Calculated values of the electron affinity, ionisation energy and minimum direct gap for 6 films that contain gallium are summarized below. The calculations used LDA as implemented in GPAW with local orbitals.

| crystal | crystal structure | film | electron affinity (eV) | ionisation energy (eV) | minimum direct gap (eV) |
|---|---|---|---|---|---|
| GaInSb2(100) | Pmn2_1 | 6.6 Å | 4.5 | 5.0 | 0.934 |
| GaAl3As4(010) | Cm | 8.0 Å | 3.9 | 5.5 | 1.707 |
| RbGaBrF3(100) | – | 7 Å, Br at the surface | 3.1 | 7.2 | 4.121 |
| RbGaHF3(100) | – | 7 Å, H at the surface | 1.5 | 7.3 | 5.988 |
| RbGaClF3(100) | – | 7 Å, Cl at the surface | 3.2 | 8.1 | 5.057 |
| RbGaF4(100) | – | 7 Å, F at the surface | 3.5 | 8.7 | 5.223 |

The electron affinity ranges from 1.5 eV for RbGaHF3(100) to 4.5 eV for GaInSb2(100). As a rule, though not without exceptions, the crystals with the larger minimum direct gaps show the smaller electron affinities. An example that departs from the trend is RbGaF4(100). Its minimum direct gap of 5.223 eV lies above the 4.121 eV of RbGaBrF3(100), yet its electron affinity is larger: 3.5 eV against 3.1 eV.